### Results for crystals of two elements: elastic constant C13 and elastic constant C12

The elastic constant C13 and elastic constant C12 of 11 crystals of two elements were computed in the unnamed code at the r2SCAN level and are listed here.

```json
[
  {"crystal": "PtBi (NiAs type)", "C13 (GPa)": 85.01, "C12 (GPa)": 103.88},
  {"crystal": "AuSn (NiAs type)", "C13 (GPa)": 61.52, "C12 (GPa)": 78.38},
  {"crystal": "PdRu (P-3m1)", "C13 (GPa)": 150.04, "C12 (GPa)": 191.86},
  {"crystal": "ZnO (wurtzite)", "C13 (GPa)": 113.23, "C12 (GPa)": 128.78},
  {"crystal": "AlP (NiAs type)", "C13 (GPa)": 63.05, "C12 (GPa)": 74.56},
  {"crystal": "PtSn (NiAs type)", "C13 (GPa)": 92.71, "C12 (GPa)": 133.93},
  {"crystal": "PtAs (NiAs type)", "C13 (GPa)": 122.52, "C12 (GPa)": 131.54},
  {"crystal": "IrRu (P-3m1)", "C13 (GPa)": 212.04, "C12 (GPa)": 214.64},
  {"crystal": "PtSb (NiAs type)", "C13 (GPa)": 99.25, "C12 (GPa)": 119.56},
  {"crystal": "InAu (NiAs type)", "C13 (GPa)": 76.50, "C12 (GPa)": 84.76},
  {"crystal": "CdO (wurtzite)", "C13 (GPa)": 93.98, "C12 (GPa)": 110.98}
]
```

IrRu has the highest elastic constant C12, 214.64 GPa, while AlP has the lowest, 74.56 GPa. Where the elastic constant C13 is higher, the elastic constant C12 is usually higher too. The tendency fails for ZnO and PtSn. Although ZnO has the higher elastic constant C13, 113.23 GPa against 92.71 GPa, its elastic constant C12 of 128.78 GPa is lower than the 133.93 GPa of PtSn.